### Computed values for crystals of space group P3m1: mean nearest-neighbour distance, formation energy and density

Calculations with PBE, performed in VASP, provide the mean nearest-neighbour distance, formation energy and density of 15 crystals of space group P3m1, which are shown in the table. The mean atomic mass is derived from the composition given by the formula, not from any calculation.

```
crystal,mean atomic mass (u),mean nearest-neighbour distance (Å),formation energy (eV/atom),density (g/cm³)
Si2Sn3Pb3,129,2.76,0.2850,6.19
MnCoPd,73,2.54,0.1035,8.99
GeSnCO,55,2.14,0.0965,5.69
GaSb2AsP2,75,2.54,0.0877,4.05
Ge13Sn3,81,2.53,0.0489,5.17
In8Sb4As3P,104,2.70,-0.1359,5.29
Ga3InAs4,78,2.52,-0.2889,5.13
Al6GaBAs8,53,2.41,-0.3113,3.90
Al4B4As3N5,28,1.81,-0.3214,3.95
Nb3Co2NiSi3,60,2.39,-0.3369,6.55
Cd2TeS,96,2.65,-0.4967,5.15
Cd4SeS3,78,2.58,-0.6256,4.80
Hf5Ti3C4,90,2.35,-0.6345,10.01
Al3GaB2N6,21,1.74,-0.8667,3.80
CaZn2O3,36,2.03,-1.8343,4.28
```

The values of mean nearest-neighbour distance span the interval between Al3GaB2N6, at 1.74 Å, and Si2Sn3Pb3, at 2.76 Å. Crystals with a larger mean nearest-neighbour distance tend to have a higher mean atomic mass as well, although the relation is not strict. Not every pair follows this rule. With 2.54 Å against 2.35 Å, MnCoPd has a larger mean nearest-neighbour distance than Hf5Ti3C4, but its mean atomic mass is lower: 73 u compared with 90 u. As a rule, PBE slightly overestimates volumes, so the densities it gives are slightly too low.